In the table below are the mean nearest-neighbour distance and formation energy of 10 crystals that contain germanium. These values were not taken from elsewhere but calculated by us with LDA in SIESTA. The mean atomic mass depends only on the formula, so it is not an outcome of the calculations. The calculations do not establish that all of these crystals can be made, and some of them are purely hypothetical.

| crystal | structure | mean atomic mass (u) | mean nearest-neighbour distance (Å) | formation energy (eV/atom) |
|---|---|---|---|---|
| SiGe5N8 | F-43m | 35.9 | 1.8821 | −0.5700 |
| Si4Ge2PbC3 | Imm2 | 50.1 | 2.0360 | 0.2738 |
| Si6GeSnO16 | C2/m | 25.7 | 1.7838 | −2.8578 |
| Si2GeSnC2 | Imm2 | 45.3 | 2.0382 | 0.2178 |
| HfGeSn2As4 | Cm | 98.5 | 2.5037 | 0.0512 |
| ZrSi4Ge5 | R3m | 56.7 | 2.4187 | 0.1366 |
| HfSi3Ge2N8 | Cm | 37.1 | 1.8631 | −1.1294 |
| NbMo2Ge6 | C222 | 80.1 | 2.6215 | −0.2397 |
| Si6GeSn | R3m | 45.0 | 2.3937 | 0.0666 |
| SiGe6Sn | P3m1 | 72.8 | 2.4544 | 0.0472 |

Looking across the table, the mean nearest-neighbour distance and the mean atomic mass mostly move together, so that a larger mean nearest-neighbour distance usually comes with a higher mean atomic mass. This tendency does not hold everywhere. Si6GeSn has a larger mean nearest-neighbour distance than Si4Ge2PbC3 (2.3937 Å against 2.0360 Å), yet its mean atomic mass of 45.0 u is lower than the 50.1 u of Si4Ge2PbC3. The mean nearest-neighbour distance ranges from 1.7838 Å for Si6GeSnO16 up to 2.6215 Å for NbMo2Ge6.